Degree of spin polarisation near the Fermi level, lattice parameter a and maximum atomic spin moment, computed for crystals with the rock-salt structure

The table below lists degree of spin polarisation near the Fermi level, lattice parameter a and maximum atomic spin moment for 12 crystals with the rock-salt structure, all calculated with PBEsol in VASP 6.6.1.

| crystal | degree of spin polarisation (%) | a (Å) | max. spin moment of an atom (μB) |
|---|---|---|---|
| GdC | 25 | 5.0768 | 6.8 |
| TbTe | 91 | 6.1479 | 5.5 |
| DyAs | 98 | 5.7289 | 4.8 |
| HoAs | 97 | 5.7255 | 3.7 |
| MnAs | 13 | 5.0598 | 3.4 |
| ErAs | 91 | 5.7185 | 2.6 |
| ErSb | 89 | 6.1302 | 2.6 |
| VSe | 83 | 5.2035 | 2.4 |
| FeAs | 63 | 4.8780 | 2.1 |
| PrO | 84 | 4.9144 | 2.0 |
| PrAs | 97 | 5.9172 | 1.8 |
| TmP | 89 | 5.5337 | 1.5 |

Of the crystals listed, TbTe has the largest lattice parameter a, 6.1479 Å, and FeAs the smallest, 4.8780 Å. In most cases, a crystal whose degree of spin polarisation near the Fermi level is higher also has a larger lattice parameter a. DyAs runs against this tendency: its degree of spin polarisation near the Fermi level of 98 % is higher than that of TbTe (91 %), yet its lattice parameter a, 5.7289 Å, is smaller than the 6.1479 Å of TbTe.